The table lists band gaps for 10 crystals that contain indium, calculated with SCAN in VASP 6.6.1. A prior relaxation with PBE supplies the structures used here. Mean atomic masses come from the chemical formulas, not from the calculations.

<table>
<tr><th>crystal</th><th>structure</th><th>mean atomic mass (u)</th><th>band gap (eV)</th></tr>
<tr><td>In8Te6SeS</td><td>Cmm2</td><td>112</td><td>0.26</td></tr>
<tr><td>GaIn4As5</td><td>Imm2</td><td>90</td><td>0.00</td></tr>
<tr><td>AlIn2Sb2P</td><td>C2/m</td><td>89</td><td>0.00</td></tr>
<tr><td>AlIn3As4</td><td>Cm</td><td>84</td><td>0.18</td></tr>
<tr><td>CsHf2InO6</td><td>P4/mmm</td><td>70</td><td>0.47</td></tr>
<tr><td>Al2In4As3N3</td><td>Cm</td><td>65</td><td>0.00</td></tr>
<tr><td>Y2Sc3InN6</td><td>Cm</td><td>43</td><td>1.02</td></tr>
<tr><td>Ga3InO6</td><td>R3</td><td>42</td><td>2.37</td></tr>
<tr><td>AlInO3</td><td>P6_3/mmc</td><td>38</td><td>2.67</td></tr>
<tr><td>AlInO3</td><td>R-3</td><td>38</td><td>2.95</td></tr>
</table>

Crystals with a higher mean atomic mass tend to have a smaller band gap. Compare In8Te6SeS with Al2In4As3N3: the mean atomic mass of In8Te6SeS is higher at 112 u (against 65 u), but its band gap of 0.26 eV is larger than the 0.00 eV of Al2In4As3N3.